Here you will find 7 point defects in crystals that contain barium, each with its gap between filled and empty levels and maximum atomic spin moment as calculated in the unnamed code at the HSE06 level.

| crystal | crystal structure | defect | gap between filled and empty levels (eV) | max. spin moment of an atom (μB) |
|---|---|---|---|---|
| Ba2CuO2F | R-3m | Mg-doped, cell of 42 atoms | 0.739 | 0.04 |
| BaAl2Se2S2 | Cccm | Li interstitial, cell of 43 atoms | 0.621 | 0.10 |
| BaAl2O4 | P6_322 | 25% Pb | 0.906 | 0.22 |
| Ba5Ta4O15 | P-3m1 | H-doped, cell of 24 atoms | 0.000 | 0.30 |
| BaZrO3 | cubic perovskite | 4.17% P | 1.292 | 0.47 |
| Ba2LaNbO6 | C2/m | P-doped, cell of 40 atoms | 1.410 | 0.51 |
| BaNiO2 | Cmcm | 25% Al | 0.000 | 0.60 |

The largest maximum atomic spin moment belongs to BaNiO2 with 25% Al, and the smallest to Mg-doped Ba2CuO2F. No clear link between the gap between filled and empty levels and the maximum atomic spin moment shows up in these results.